Results for films with (100) faces: surface energy relative to the bulk and H2, electron affinity, band gap and ionisation energy

Listed below are the surface energy relative to the bulk and H2, electron affinity, band gap and ionisation energy of 6 films with (100) faces. All values were calculated at the LDA level, with CP2K 2026.2 used throughout.

```
crystal,crystal structure,film,surface energy against bulk and H2 (J/m²),electron affinity (eV),band gap (eV),ionisation energy (eV)
Si3Sn(100),Pmma,"6.0 Å, H-capped",-0.01,3.7,0.95,4.618
SiGe(100),Iba2,"6.8 Å, H-capped",0.02,3.4,0.61,4.024
Si3Ge(100),Fmm2,"7.8 Å, H-capped",0.06,3.4,1.29,4.679
SiGe5(100),Imm2,"8.0 Å, H-capped",0.14,3.0,1.19,4.145
SiGe4(100),C2/m,"11.4 Å, H-capped",0.18,3.4,1.05,4.400
GeSn(100),Pmma,"6.5 Å, H-capped",0.19,3.3,1.08,4.423
```

The surface energy relative to the bulk and H2 and the electron affinity are found to change in opposite directions in most cases. SiGe4(100) goes against this: its surface energy relative to the bulk and H2 is higher than that of SiGe5(100) (0.18 J/m² against 0.14 J/m²), yet its electron affinity is larger (3.4 eV against 3.0 eV). The extremes of the surface energy relative to the bulk and H2 are given by GeSn(100) with 0.19 J/m² at the upper end and by Si3Sn(100) with -0.01 J/m² at the lower end.